The table lists maximum atomic spin moments for 8 crystals that contain chromium, calculated with r2SCAN in the unnamed code. Structures: relaxed with PBEsol prior to these calculations. Mean atomic mass is fixed by the formula and is not a calculated quantity.

| crystal | mean atomic mass (u) | max. spin moment of an atom (μB) |
|---|---|---|
| Ti3CrCN3 (Cm) | 31.2 | 1.97 |
| CrMo3N4 (P-3m1) | 49.5 | 2.02 |
| ZrHfCr2C2N2 (P3m1) | 53.2 | 2.05 |
| LiCrF4 (P2/m) | 22.5 | 2.37 |
| Cs4Cr2S5 (Cm) | 72.4 | 2.58 |
| Cr5Te5S3 (Cm) | 76.5 | 2.84 |
| Cr4InAgSe8 (F-43m) | 75.9 | 2.88 |
| CrAu7 (Fm-3m) | 178.8 | 3.88 |

- Maximum atomic spin moment: maximum 3.88 μB (CrAu7), minimum 1.97 μB (Ti3CrCN3).
- As a tendency, maximum atomic spin moment is larger in crystals whose mean atomic mass is higher.
- One exception: CrMo3N4, with mean atomic mass 49.5 u, has a maximum atomic spin moment of 2.02 μB, while LiCrF4, with mean atomic mass 22.5 u, has 2.37 μB. So CrMo3N4 has the higher mean atomic mass but its maximum atomic spin moment is smaller.